### Point defects in crystals that contain zirconium and their calculated maximum atomic spin moment, gap between filled and empty levels and distance to the site's neighbours

The table lists the maximum atomic spin moment, gap between filled and empty levels and distance to the site's neighbours of 8 point defects in crystals that contain zirconium. All values were calculated with PBEsol in VASP 6.6.1.

```
crystal,crystal structure,defect,max. spin moment of an atom (μB),gap between filled and empty levels (eV),mean distance to neighbours (Å)
La2Zr2O7,Fd-3m,"Ga-doped, cell of 44 atoms",0.14,0.00,2.02
Li2ZrTeO6,R3,"V-doped, cell of 40 atoms",0.18,0.00,1.89
Zr3HfO8,Amm2,"Nb-doped, cell of 24 atoms",0.71,0.00,2.00
ZrHf3O8,Amm2,"V-doped, cell of 24 atoms",0.94,0.00,1.85
Zr2HfTiO8,C222,12.5% N,0.47,0.10,2.12
ZrSiO4,I4_1/amd,"Sb-doped, cell of 48 atoms",0.31,0.18,2.24
Zr2TiGeO8,Cm,4.17% N,0.48,0.45,2.10
ZrO2,I4_1/amd,"P-doped, cell of 30 atoms",0.31,0.72,2.51
```

Where the gap between filled and empty levels is larger, the distance to the site's neighbours is usually larger as well. A counterexample is found in Zr2TiGeO8 with 4.17% N and Zr2HfTiO8 with 12.5% N. With 0.45 eV against 0.10 eV, Zr2TiGeO8 with 4.17% N has the larger gap between filled and empty levels. With 2.10 Å against 2.12 Å, its distance to the site's neighbours is still smaller than that of Zr2HfTiO8 with 12.5% N. A mean gap between filled and empty levels of 0.03 eV is found for the 3 crystals that contain hafnium. The other crystals give a mean of 0.27 eV.